Lattice parameter a, Poisson's ratio and elastic constant C12 across crystals of space group P3m1

This table brings together 8 crystals of space group P3m1 and reports their lattice parameter a, Poisson's ratio and elastic constant C12, which we compute with r2SCAN+rVV10 in the unnamed code.

```
crystal       a (Å)  Poisson's ratio  C12 (GPa)
Mo4Te3Se4S   3.3742            0.212      38.53
TiSnSeS3     3.5810            0.234      33.78
SnSeS        3.7441            0.248      33.31
Bi5AsTe3Se3  4.2511            0.249      24.03
Bi5SbTe3Se3  4.2990            0.250      22.88
Al3NiPt      4.1041            0.261     101.39
CdPbI4       4.3701            0.298      14.51
ScInGe2S5    3.7153            0.315      44.41
```

The elastic constant C12 ranges from 14.51 GPa for CdPbI4 to 101.39 GPa for Al3NiPt. The elastic constant C12 and the lattice parameter a mostly move in opposite directions in this table. Al3NiPt and TiSnSeS3 run against this trend: Al3NiPt has the higher elastic constant C12 (101.39 GPa against 33.78 GPa), yet its lattice parameter a is larger, 4.1041 Å against 3.5810 Å.